Calculations with PBEsol, performed in the unnamed plane-wave code, yield the shortest interatomic distances of the 13 crystals that contain iridium listed below. The mean atomic mass given in the table is not a result of the calculations but follows directly from the chemical formula.

```
crystal              shortest distance (Å)  mean atomic mass (u)
CaIrO3 (Cmcm)                         1.96                  56.1
IrP3 (Im-3)                           2.25                  71.3
CuIr2S4 (spinel)                      2.28                  82.3
Mn3Ir (P6_3/mmc)                      2.40                  89.3
Nb3Ir (Pm-3n)                         2.56                 117.7
AlIr (CsCl type)                      2.59                 109.6
GaIr (CsCl type)                      2.62                 131.0
VIr3 (P6_3/mmc)                       2.66                 156.9
SrIr2 (cubic Laves)                   2.70                 157.4
NbIr3 (P6_3/mmc)                      2.72                 167.4
ZrIr3 (Cu3Au type)                    2.78                 167.0
Zr2Ir (I4/mcm)                        2.79                 124.9
ZrIr (CsCl type)                      2.83                 141.7
```

The shortest interatomic distance and the mean atomic mass tend to rise together across the table. A counterexample is provided by Zr2Ir and VIr3. The shortest interatomic distance is 2.79 Å for Zr2Ir and 2.66 Å for VIr3, so that of Zr2Ir is larger. The mean atomic mass is 124.9 u for Zr2Ir and 156.9 u for VIr3, so that of Zr2Ir is lower. The shortest interatomic distance ranges from 1.96 Å for CaIrO3 to 2.83 Å for ZrIr.